Values of elastic constant C12 and Debye temperature for 8 crystals that contain tantalum follow. They were calculated with EAM in LAMMPS 22 Jul 2025. The mean atomic mass is not calculated but follows from the formula.

| crystal | C12 (GPa) | mean atomic mass (u) | elastic Debye temperature (K) |
|---|---|---|---|
| TiTaMo (P3m1) | 117.46 | 108 | 335 |
| Ta7Cu6 (R-3m) | 118.35 | 127 | 199 |
| Ta5CoMo4 (P4/mmm) | 166.88 | 135 | 315 |
| TaMo (CsCl type) | 170.18 | 138 | 328 |
| Ta2Mo3 (I4/mmm) | 172.56 | 130 | 353 |
| TaMo2 (CdI2 type) | 174.53 | 124 | 375 |
| TaW2Mo (P4/mmm) | 177.69 | 161 | 359 |
| TaW7 (Im-3m) | 202.37 | 183 | 363 |

- The highest Debye temperature belongs to TaMo2, at 375 K. The lowest Debye temperature belongs to Ta7Cu6, at 199 K.
- In most cases a crystal with a higher elastic constant C12 also has a higher Debye temperature.
- Compared with TiTaMo, Ta5CoMo4 has the higher elastic constant C12 (166.88 GPa against 117.46 GPa), yet its Debye temperature of 315 K is lower than the 335 K of TiTaMo.
- TiTaMo and Ta7Cu6 have nearly the same elastic constant C12 (117.46 GPa and 118.35 GPa) but a clearly different Debye temperature (335 K and 199 K).